Crystals of three elements compared by effective hole mass, effective electron mass and band gap

The table lists effective hole mass, effective electron mass and band gap for 7 crystals of three elements. All values were calculated with WC in GPAW 26.7.0. The geometries are HSE06-relaxed.

```
crystal             hole mass (mₑ)  electron mass (mₑ)  band gap (eV)
CsIBr2 (R-3m)                  1.6               0.800          1.935
Ca6SeS5 (P-62m)                0.5               0.505          2.398
ZnBeTe2 (I-42d)                0.2               0.340          2.052
CdTiO3 (I4/mcm)                1.8               0.324          1.720
SrAg2S2 (I4_1/amd)             0.5               0.321          2.039
MgZn2P2 (P-3m1)                0.3               0.204          0.445
AlCuSe2 (I-42d)                0.4               0.115          0.929
```

The largest effective electron mass belongs to CsIBr2, at 0.800 mₑ. The smallest belongs to AlCuSe2, at 0.115 mₑ. The trend is positive. A larger band gap usually comes with a larger effective electron mass. Compare ZnBeTe2 with CsIBr2. The band gap of ZnBeTe2 is larger, at 2.052 eV against 1.935 eV. The effective electron mass of ZnBeTe2 is smaller, at 0.340 mₑ against 0.800 mₑ. This breaks the trend. Band gaps calculated with WC are usually smaller than measured ones.